Calculated mean nearest-neighbour distance and surface energy of films with (110) faces

The values in the table were not taken from experiment but calculated with CHGNet 0.3.0 in the chgnet package: they gave the mean nearest-neighbour distance and surface energy of 17 films with (110) faces.

```
crystal,crystal structure,film,mean nearest-neighbour distance (Å),surface energy (J/m²)
InN(110),zinc blende,5.3 Å,2.124,0.737
NaLaO2(110),I4_1/amd,6.8 Å,2.271,0.895
TiCo2Sn(110),Heusler,8.5 Å,2.430,0.623
TiSiGe(110),F222,6.3 Å,2.430,0.679
Co(110),fcc,20.0 Å,2.433,1.702
Fe(110),bcc,4.0 Å,2.451,1.260
FeNi(110),P4/mmm,5.3 Å,2.486,1.500
InP(110),zinc blende,8.3 Å,2.508,0.196
V2ZnAl(110),P4/mmm,7.3 Å,2.528,1.189
MnRh2Ge(110),Heusler,8.5 Å,2.550,0.791
CoPt(110),P4/mmm,11.3 Å,2.561,1.281
MgZnSe2(110),P4/mmm,10.9 Å,2.582,0.087
ZnTe(110),zinc blende,8.7 Å,2.617,0.087
Ti4CuAg(110),P4/mmm,8.2 Å,2.693,1.164
TiTaAl8(110),P2/m,10.2 Å,2.699,0.884
Ta(110),bcc,9.4 Å,2.797,1.927
PbSe(110),rock salt,15.4 Å,2.998,0.167
```

In this table, the mean nearest-neighbour distance and the surface energy showed no clear relation to each other. We split the table into the 3 crystals that contain zinc and the others. The mean surface energy was 0.454 J/m² for the first group and 0.986 J/m² for the second. Nearly equal mean nearest-neighbour distances did not mean similar surface energies: TiCo2Sn(110) and Co(110), at 2.430 Å and 2.433 Å, had surface energies of 0.623 J/m² and 1.702 J/m².